This record gives calculated band gaps for 13 crystals of three elements. The calculations were run in GPAW with GLLB-SC. Structural relaxation had been done separately, with r2SCAN. The mean atomic mass column was taken from the formula, not from the calculations.

| crystal | structure | mean atomic mass (u) | band gap (eV) |
|---|---|---|---|
| Cs2TiF6 | P-3m1 | 47.5 | 8.1 |
| KTaO3 | R-3 | 53.6 | 7.2 |
| MgSiN2 | Pna2_1 | 20.1 | 6.8 |
| K2PbF6 | Fm-3m | 44.4 | 6.5 |
| YTaO4 | P-4m2 | 55.6 | 4.7 |
| SnClF | P4/nmm | 57.7 | 4.1 |
| BaCu2O2 | I4_1/amd | 59.3 | 3.5 |
| NaGaTe2 | I-42d | 87.0 | 2.8 |
| CdSnO3 | C2/m | 55.8 | 2.5 |
| W3MoO12 | I4mm | 52.5 | 1.8 |
| NaInTe2 | I4/mcm | 98.3 | 1.5 |
| CdSiAs2 | I-42d | 72.6 | 1.3 |
| InTlTe2 | I4/mcm | 143.6 | 1.3 |

The 3 crystals that contain fluorine had a mean band gap of 6.2 eV, the others one of 3.3 eV. As a rule, where the mean atomic mass was higher, the band gap was smaller. SnClF and W3MoO12 went against this trend. SnClF had the higher mean atomic mass of the two (57.7 u against 52.5 u), yet its band gap was larger: 4.1 eV against 1.8 eV.